### Point defects in crystals that contain sulfur: change in volume per atom and distance to the site's neighbours

The table lists 9 point defects in crystals that contain sulfur together with their change in volume per atom and distance to the site's neighbours, calculated with PET-OMat-S+D3(BJ) in UPET.

<table>
<tr><th>crystal</th><th>crystal structure</th><th>defect</th><th>change in volume (%)</th><th>mean distance to neighbours (Å)</th></tr>
<tr><td>CuInS2</td><td>I-42d</td><td>Pb-doped, cell of 32 atoms</td><td>4.8</td><td>2.7803</td></tr>
<tr><td>Mo2Se3S</td><td>P3m1</td><td>Sb-doped, cell of 24 atoms</td><td>1.1</td><td>2.7483</td></tr>
<tr><td>MoSeS</td><td>Cm</td><td>12.5% Br</td><td>1.3</td><td>2.5995</td></tr>
<tr><td>W4Se5S3</td><td>Cm</td><td>As-doped, cell of 24 atoms</td><td>-0.4</td><td>2.5675</td></tr>
<tr><td>SnS2</td><td>CdI2 type</td><td>Ga-doped, cell of 27 atoms</td><td>-1.0</td><td>2.5057</td></tr>
<tr><td>Zn3CdS4</td><td>P3m1</td><td>As-doped, cell of 32 atoms</td><td>0.7</td><td>2.4921</td></tr>
<tr><td>W2SeS3</td><td>P3m1</td><td>8.33% P</td><td>-0.2</td><td>2.4377</td></tr>
<tr><td>LiCrS2</td><td>C2/m</td><td>Ni-doped, cell of 32 atoms</td><td>-1.0</td><td>2.3635</td></tr>
<tr><td>Sc2SO2</td><td>P6_3/mmc</td><td>25% Ti</td><td>-2.7</td><td>2.0756</td></tr>
</table>

The largest distance to the site's neighbours in the table belongs to Pb-doped CuInS2, with 2.7803 Å, and the smallest to Sc2SO2 with 25% Ti, with 2.0756 Å. Crystals with a larger distance to the site's neighbours tend to have a larger change in volume per atom as well. The tendency does not hold for As-doped W4Se5S3 and As-doped Zn3CdS4. With a distance to the site's neighbours of 2.5675 Å, As-doped W4Se5S3 exceeds As-doped Zn3CdS4 (2.4921 Å), but the change in volume per atom of As-doped W4Se5S3, -0.4 %, is smaller than that of As-doped Zn3CdS4, 0.7 %.